Computed density of states near the Fermi level and maximum atomic spin moment in point defects in crystals that contain cobalt

The following table gives the density of states near the Fermi level and maximum atomic spin moment of 7 point defects in crystals that contain cobalt. Every value in it was calculated with LDA in FLEUR MaX-R8.1. Before these calculations, the structures had been relaxed with another method, namely PBE.

| crystal | crystal structure | defect | DOS within 0.4 eV of the Fermi level (states/eV per atom) | max. spin moment of an atom (μB) |
|---|---|---|---|---|
| Mn3Co3Pt2 | P4mm | 25% Au | 1.39 | 3.234 |
| Fe3Co2Pt | P2/m | 25% Ni | 1.03 | 2.714 |
| Fe7Co | Im-3m | Fe-on-Co antisite, cell of 32 atoms | 0.98 | 2.349 |
| Co3Ni2Pt2 | I4/mmm | 25% Ag | 1.38 | 1.751 |
| Co2Ag | CdI2 type | 25% Au | 1.03 | 1.744 |
| Co2NiCu3 | P-3m1 | 25% Pd | 0.87 | 1.659 |
| LaCo2Ge2 | I4/mmm | 25% Bi | 0.93 | 0.703 |

At one end of the range in density of states near the Fermi level stands Mn3Co3Pt2 with 25% Au with 1.39 states/eV per atom, at the other Co2NiCu3 with 25% Pd with 0.87 states/eV per atom. As a rough rule, the larger the maximum atomic spin moment, the higher the density of states near the Fermi level, with some exceptions.

Not every pair fits. For Fe3Co2Pt with 25% Ni and Co3Ni2Pt2 with 25% Ag the maximum atomic spin moment is 2.714 μB and 1.751 μB, the density of states near the Fermi level 1.03 states/eV per atom and 1.38 states/eV per atom, so Fe3Co2Pt with 25% Ni has the lower density of states near the Fermi level in spite of its larger maximum atomic spin moment. The 3 crystals that contain platinum have a mean density of states near the Fermi level of 1.27 states/eV per atom, the others one of 0.95 states/eV per atom.